Calculated values of the Poisson's ratio, minimum optical phonon frequency and mean nearest-neighbour distance are reported for 8 crystals that contain vanadium. The chgnet package was used throughout, with CHGNet 0.3.0 as the method.

```json
[
  {"crystal": "NbVIn2O8", "structure": "P2", "Poisson's ratio": 0.393, "min. optical phonon at Γ (cm⁻¹)": 93.23, "mean nearest-neighbour distance (Å)": 1.9289},
  {"crystal": "HfV3O8", "structure": "P2/m", "Poisson's ratio": 0.354, "min. optical phonon at Γ (cm⁻¹)": 55.47, "mean nearest-neighbour distance (Å)": 1.9160},
  {"crystal": "Na2VOsO6", "structure": "R-3", "Poisson's ratio": 0.378, "min. optical phonon at Γ (cm⁻¹)": 30.85, "mean nearest-neighbour distance (Å)": 2.0034},
  {"crystal": "Ti2NbVO8", "structure": "Immm", "Poisson's ratio": 0.356, "min. optical phonon at Γ (cm⁻¹)": -51.18, "mean nearest-neighbour distance (Å)": 1.9824},
  {"crystal": "TiVO4", "structure": "Pmmm", "Poisson's ratio": 0.364, "min. optical phonon at Γ (cm⁻¹)": -135.41, "mean nearest-neighbour distance (Å)": 1.9626},
  {"crystal": "Li2NbVO6", "structure": "R-3", "Poisson's ratio": 0.270, "min. optical phonon at Γ (cm⁻¹)": -230.25, "mean nearest-neighbour distance (Å)": 1.9384},
  {"crystal": "Ba2VFeO6", "structure": "P4/mmm", "Poisson's ratio": 0.292, "min. optical phonon at Γ (cm⁻¹)": -272.36, "mean nearest-neighbour distance (Å)": 2.1242},
  {"crystal": "Ca2ScVO6", "structure": "P2_1/c", "Poisson's ratio": 0.315, "min. optical phonon at Γ (cm⁻¹)": -304.53, "mean nearest-neighbour distance (Å)": 2.0113}
]
```

A tendency for the minimum optical phonon frequency to be higher in crystals whose Poisson's ratio is higher can be seen in the table. An exception is found for TiVO4 and HfV3O8. The Poisson's ratio of TiVO4 is higher (0.364 against 0.354), yet its minimum optical phonon frequency is lower (-135.41 cm⁻¹ against 55.47 cm⁻¹). Of all entries, NbVIn2O8 shows the highest Poisson's ratio (0.393) and Li2NbVO6 the lowest (0.270).

In the table, negative frequencies denote imaginary modes, and any such mode shows that the structure is unstable in the form considered.